**Crystals of space group Cm that contain phosphorus: calculated estimated Vickers hardness, Poisson's ratio and Debye temperature**

Table 1 gives calculated values of estimated Vickers hardness, Poisson's ratio and Debye temperature for 13 crystals of space group Cm that contain phosphorus. The calculations used PET-OMAD-S and were run in UPET 0.3.1. Unlike the other columns, the mean atomic mass comes from the formula alone.

| crystal | estimated Vickers hardness (GPa) | mean atomic mass (u) | Poisson's ratio | elastic Debye temperature (K) |
|---|---|---|---|---|
| AlIn3SbAsP2 | 3.95 | 78.8 | 0.3022 | 257.29 |
| AlIn2Sb2P | 3.56 | 88.5 | 0.2987 | 233.71 |
| Al3In3AsP5 | 5.08 | 54.6 | 0.2944 | 342.01 |
| AlGaIn4AsP5 | 4.95 | 65.5 | 0.2913 | 309.91 |
| Al2GaInSb2P2 | 4.37 | 68.0 | 0.2895 | 288.32 |
| AlGaIn3As3P2 | 4.61 | 72.8 | 0.2891 | 284.94 |
| AlGa3In2P6 | 5.71 | 54.3 | 0.2803 | 359.17 |
| Al4Ga4P7N | 6.84 | 38.6 | 0.2755 | 454.98 |
| Ga4InAs2P3 | 5.60 | 63.6 | 0.2720 | 328.88 |
| Al3Ga3Sb2P4 | 5.72 | 54.8 | 0.2671 | 359.69 |
| Al3Ga3SbAs3P2 | 5.75 | 58.2 | 0.2608 | 349.68 |
| Al2B4Sb2AsP3 | 9.06 | 42.4 | 0.2530 | 489.14 |
| Ga3SbAsP | 5.67 | 72.8 | 0.2460 | 311.64 |

The Poisson's ratio ranges from 0.2460 for Ga3SbAsP to 0.3022 for AlIn3SbAsP2. In most cases, a higher estimated Vickers hardness goes with a lower Poisson's ratio. One exception concerns Al4Ga4P7N and Ga3SbAsP. Of the two, Al4Ga4P7N has the higher estimated Vickers hardness, at 6.84 GPa compared with 5.67 GPa. Its Poisson's ratio of 0.2755 is nevertheless higher than the 0.2460 found for Ga3SbAsP. Crystals that contain indium number 8 in this table. Their mean Poisson's ratio is 0.2897, compared with 0.2605 for the others.